The table lists the maximum zone-centre phonon frequency without LO shift and density of 13 crystals that contain oxygen. All values were calculated with PET-OMat-S in UPET 0.3.1.

| crystal | max. phonon at Γ, no LO shift (cm⁻¹) | density (g/cm³) |
|---|---|---|
| ScGaB2O6 (R-3) | 1193.30 | 4.0 |
| Si2GeSnO8 (P3m1) | 1179.42 | 2.5 |
| WMoO6 (Pmma) | 992.88 | 5.4 |
| WSiGeO6 (P2) | 968.09 | 4.2 |
| TaNbV2O8 (Imm2) | 801.51 | 6.0 |
| Al2FeBi3O9 (P4/mmm) | 746.77 | 8.9 |
| KEuHfMoO6 (F-43m) | 727.72 | 6.9 |
| ZrO2 (P2_1/c) | 719.13 | 5.7 |
| Ba2FeMoO6 (Fm-3m) | 703.00 | 6.2 |
| CrCoO3 (R3c) | 625.64 | 5.6 |
| La2AlFeO6 (R-3) | 600.36 | 6.6 |
| MnBiO3 (R3) | 494.10 | 8.0 |
| LaFeBiO (P4/nmm) | 437.36 | 8.2 |

In most pairs of crystals, the one with the higher density has the lower maximum zone-centre phonon frequency without LO shift. Al2FeBi3O9 does not fit this pattern when set beside CrCoO3. Its density is higher, 8.9 g/cm³ against 5.6 g/cm³. Its maximum zone-centre phonon frequency without LO shift is higher, 746.77 cm⁻¹ against 625.64 cm⁻¹. KEuHfMoO6 and Ba2FeMoO6 likewise contradict the tendency. Of the two, KEuHfMoO6 has the higher density (6.9 g/cm³ versus 6.2 g/cm³). The maximum zone-centre phonon frequency without LO shift of KEuHfMoO6 (727.72 cm⁻¹) is still higher than that of Ba2FeMoO6 (703.00 cm⁻¹). Split the table into the 3 crystals that contain bismuth and the others. The mean density is 8.4 g/cm³ in the first group. It is 5.3 g/cm³ in the second.